## Band gaps across crystals with the wurtzite structure

For 11 crystals with the wurtzite structure, the band gaps given here were computed with PBE, using Elk. The geometries are taken from an earlier relaxation carried out with PBEsol. Mean atomic masses are listed for reference. They follow from the formulas rather than from the calculations.

<table>
<tr><th>crystal</th><th>mean atomic mass (u)</th><th>band gap (eV)</th></tr>
<tr><td>AuS</td><td>115</td><td>0.000</td></tr>
<tr><td>SiC</td><td>20</td><td>2.283</td></tr>
<tr><td>BN</td><td>12</td><td>5.191</td></tr>
<tr><td>AgCl</td><td>72</td><td>1.198</td></tr>
<tr><td>InN</td><td>64</td><td>0.000</td></tr>
<tr><td>PtSi</td><td>112</td><td>0.000</td></tr>
<tr><td>CuO</td><td>40</td><td>0.000</td></tr>
<tr><td>BAs</td><td>43</td><td>1.131</td></tr>
<tr><td>BP</td><td>21</td><td>0.994</td></tr>
<tr><td>ZnO</td><td>41</td><td>0.815</td></tr>
<tr><td>TaAs</td><td>128</td><td>0.000</td></tr>
</table>

For BN 5.191 eV, BP 0.994 eV, BAs 1.131 eV, the band gap does not move the same way at every step as the changing element descends its group. There is a broad tendency for the mean atomic mass to move opposite to the band gap, so that a larger band gap mostly comes with a lower mean atomic mass. Compare AgCl with CuO. The former has the larger band gap, 1.198 eV against 0.000 eV, but its mean atomic mass is higher, 72 u against 40 u. The 3 crystals that contain boron have a mean band gap of 2.439 eV, while the remaining ones average 0.537 eV. Calculated band gaps from PBE usually come out smaller than the measured values.